Listed here are density of states near the Fermi level and defect formation energy for 15 point defects in crystals that contain titanium. The values were obtained from calculations with PBEsol in VASP.

```
crystal       crystal structure                                                            defect  DOS within 0.4 eV of the Fermi level (states/eV per atom)  defect formation energy (eV)
Ti6SeS5                   P-6m2                         S vacancy (site 1 of 3), cell of 35 atoms                                                        0.7                          4.35
Ti3TaSi4                   Pmmm                               Ti-on-Ta antisite, cell of 32 atoms                                                        0.6                         −0.62
Ti2TaNbSi4                 Pmmm                 Nb-on-Si antisite (site 2 of 2), cell of 32 atoms                                                        0.6                          1.21
Ti3Pd3Pt2Si8                 Pm  Si vacancy (next to 3 Pd, 2 Pt, 5 Si and 3 Ti), cell of 31 atoms                                                        0.5                          0.95
Ti2SnB                 P6_3/mmc                                       B vacancy, cell of 31 atoms                                                        0.5                          1.99
TiIrO4                  P-42_1m                                      Ir vacancy, cell of 23 atoms                                                        0.5                          3.57
TiSb2                    I4/mcm                               Sb-on-Ti antisite, cell of 24 atoms                                                        0.5                          1.59
ZrHf2TiSi4                   Pm                        Si vacancy (site 1 of 4), cell of 31 atoms                                                        0.5                          2.99
TiMoN2                     P3m1                        Mo vacancy (site 1 of 2), cell of 31 atoms                                                        0.5                          2.42
Ti2AlN                 P6_3/mmc                                 Al interstitial, cell of 33 atoms                                                        0.4                          3.32
HfTiN2                   P4/mmm                                      Ti vacancy, cell of 31 atoms                                                        0.4                          2.88
TiNb2MoN4                 P-3m1                                      Mo vacancy, cell of 31 atoms                                                        0.4                          1.87
Ti3NbCN3                    R3m                               Ti-on-Nb antisite, cell of 32 atoms                                                        0.4                         −1.08
Hf3TiN4                   Pm-3m                               Hf-on-Ti antisite, cell of 32 atoms                                                        0.3                         −0.19
Sr2TiNbO6                 Fm-3m                                       O vacancy, cell of 29 atoms                                                        0.3                          6.38
```

Of the listed crystals, the O vacancy in Sr2TiNbO6 has the highest defect formation energy, at 6.38 eV, and the Ti-on-Nb antisite in Ti3NbCN3 the lowest, at −1.08 eV. Across the table, the density of states near the Fermi level shows no clear dependence on the defect formation energy. Defect energies are given for neutral defects, with atoms exchanged with the pure elements.